Computed formation energies of crystals that contain niobium

The following table reports calculated values of the formation energies for 10 crystals that contain niobium, obtained at the PBE+D3(BJ) level in GPAW. The mean atomic mass requires no calculation, since it is fixed by the formula of each crystal.

```
crystal     structure  formation energy (eV/atom)  mean atomic mass (u)
ZrNbGe2O8        Pmm2                       -2.17                  38.1
HfNbGe2O8        Pmm2                       -2.16                  45.4
ZrTiTaNbS8       P2/m                       -1.34                  55.8
Nb3MoSe3S5         Cm                       -1.00                  64.3
NbSnSeS3           Pm                       -0.72                  64.5
Nb3WSe2S6        P3m1                       -1.03                  67.7
Nb2W2Se5S3       P3m1                       -0.82                  87.0
ScNbTe2Se2     Pmn2_1                       -0.86                  91.8
NbBiBr           P3m1                       -0.33                 127.3
NbBi2SbI2       P-6m2                        0.04                 147.7
```

- The highest formation energy in the set belongs to NbBi2SbI2 (0.04 eV/atom), and the lowest to ZrNbGe2O8 (-2.17 eV/atom).
- The data suggest that the mean atomic mass is generally higher in crystals whose formation energy is higher.
- A counterexample is provided by NbSnSeS3, whose formation energy is higher than that of ScNbTe2Se2 (-0.72 eV/atom against -0.86 eV/atom) while its mean atomic mass is lower (64.5 u against 91.8 u).